The table lists the band gap and effective electron mass of 16 crystals of space group Amm2, which we calculate with PBEsol in GPAW 26.7.0.

| crystal | band gap (eV) | electron mass (mₑ) |
|---|---|---|
| B8SbAsP6 | 0.9 | 0.299 |
| Zr2HfTiPb4O12 | 2.2 | 0.312 |
| Ca2HfSnO6 | 3.3 | 0.377 |
| Zr3SnO8 | 3.0 | 0.631 |
| Sr2ScNbO6 | 1.6 | 1.135 |
| Sr2HfPbO6 | 0.9 | 0.251 |
| NbPb2BiO6 | 1.5 | 0.549 |
| Li6SbAs | 0.5 | 0.276 |
| CsPbIBr2 | 1.5 | 0.259 |
| BaCaZr2O6 | 3.4 | 0.734 |
| BaCaHf2O6 | 3.7 | 0.660 |
| Zn4Te3Se | 0.7 | 0.090 |
| BaCaTi2O6 | 2.1 | 0.666 |
| CaCdS2O8 | 3.5 | 0.523 |
| HfCd2Cu4SnS8 | 0.4 | 0.127 |
| TaPb2PO6 | 0.5 | 0.407 |

In most cases, the crystal with the larger band gap also has the larger effective electron mass. Compared with Sr2ScNbO6, CaCdS2O8 has a larger band gap (3.5 eV against 1.6 eV) but a smaller effective electron mass (0.523 mₑ against 1.135 mₑ), contrary to the trend. CsPbIBr2 also departs from the trend. It has the larger band gap (1.5 eV against 0.5 eV for TaPb2PO6), yet its effective electron mass is smaller (0.259 mₑ against 0.407 mₑ). Sr2ScNbO6 has the largest effective electron mass in the table (1.135 mₑ), and Zn4Te3Se has the smallest effective electron mass (0.090 mₑ). The mean effective electron mass is 0.568 mₑ among the 11 crystals that contain oxygen and 0.210 mₑ among the others.

Calculations with PBEsol usually give band gaps below the measured values. The results do not reveal which of these crystals can be produced. Several of them remain purely theoretical.